**Electron affinity, ionisation energy and minimum direct gap of films that contain nitrogen**

A table of 12 films that contain nitrogen is given below, with the electron affinity, ionisation energy and minimum direct gap of each. These quantities were computed with PBE, and Quantum ESPRESSO 7.5 was used for the calculations.

```
crystal,crystal structure,film,electron affinity (eV),ionisation energy (eV),minimum direct gap (eV)
YSc2N3(010),Immm,7.0 Å,3.126,3.3,0.215
YSc2AlN4(11-20),R3m,6.4 Å,2.157,3.5,1.459
ScAl4N5(10-10),–,"14 Å, Sc at the surface",1.942,3.6,1.710
YScInN3(010),–,"7 Å, Y at the surface",2.689,3.9,1.384
ScAl2GaN4(110),P4mm,4.3 Å,3.103,4.2,1.071
ScAlGaN3(001),–,"13 Å, Ga at the surface",4.388,4.8,0.433
GaIn2As2N(100),Imm2,5.9 Å,4.203,4.9,0.793
Al2InN3(11-20),P3m1,4.9 Å,4.213,5.0,0.803
GaInAsN(11-20),–,"8 Å, As at the surface",4.555,5.1,0.541
Al2GaAs2N(100),Imm2,7.6 Å,3.868,5.2,1.339
AlN(10-10),–,"14 Å, Al at the surface",2.936,5.6,2.792
Si2CN4(100),Aea2,5.5 Å,2.850,6.4,3.655
```

A larger electron affinity mostly goes with a smaller minimum direct gap in this table, but not in every case. Not all crystals follow the trend, as Al2InN3(11-20) and YSc2N3(010) show. The electron affinity is larger for Al2InN3(11-20) (4.213 eV versus 3.126 eV), but the minimum direct gap of Al2InN3(11-20), 0.803 eV, is larger than that of YSc2N3(010), 0.215 eV. The minimum direct gap ranges from 0.215 eV for YSc2N3(010) to 3.655 eV for Si2CN4(100). The table can be split into the 5 crystals that contain gallium and the rest. The mean minimum direct gap is 0.835 eV for the first group and 1.717 eV for the second.